On the band gap, electron affinity and ionisation energy of films with (001) faces that contain nitrogen

The table that follows gives calculated values of band gap, electron affinity and ionisation energy for 7 films with (001) faces that contain nitrogen. All calculations were run in CP2K with PBE. The crystal structures had been relaxed beforehand with PBEsol.

```json
[
  {"crystal": "ScN(001)", "crystal structure": "rock salt", "film": "6.7 Å", "band gap (eV)": 0.1, "electron affinity (eV)": 3.366, "ionisation energy (eV)": 3.51},
  {"crystal": "NbNO(001)", "crystal structure": "P2_1/c", "film": "10.2 Å", "band gap (eV)": 1.6, "electron affinity (eV)": 5.202, "ionisation energy (eV)": 6.80},
  {"crystal": "LiMgN(001)", "crystal structure": "Pnma", "film": "7.5 Å", "band gap (eV)": 0.2, "electron affinity (eV)": 2.540, "ionisation energy (eV)": 2.72},
  {"crystal": "Ca2VN3(001)", "crystal structure": "C2/c", "film": "11.5 Å", "band gap (eV)": 1.6, "electron affinity (eV)": 2.907, "ionisation energy (eV)": 4.51},
  {"crystal": "ScGaN2(001)", "crystal structure": "Fd-3m", "film": "10.9 Å", "band gap (eV)": 1.3, "electron affinity (eV)": 2.930, "ionisation energy (eV)": 4.26},
  {"crystal": "TaNO(001)", "crystal structure": "C2/m", "film": "12.8 Å", "band gap (eV)": 1.7, "electron affinity (eV)": 4.369, "ionisation energy (eV)": 6.09},
  {"crystal": "CsReN2F2(001)", "crystal structure": "C2/c", "film": "9.2 Å", "band gap (eV)": 1.7, "electron affinity (eV)": 3.549, "ionisation energy (eV)": 5.23}
]
```

Within this set, NbNO(001) shows the largest electron affinity and LiMgN(001) the smallest. Where the ionisation energy is higher, the electron affinity is usually larger too. The tendency is not without exceptions. Thus Ca2VN3(001) has a higher ionisation energy than ScN(001) (4.51 eV against 3.51 eV), yet its electron affinity is smaller: 2.907 eV compared with 3.366 eV.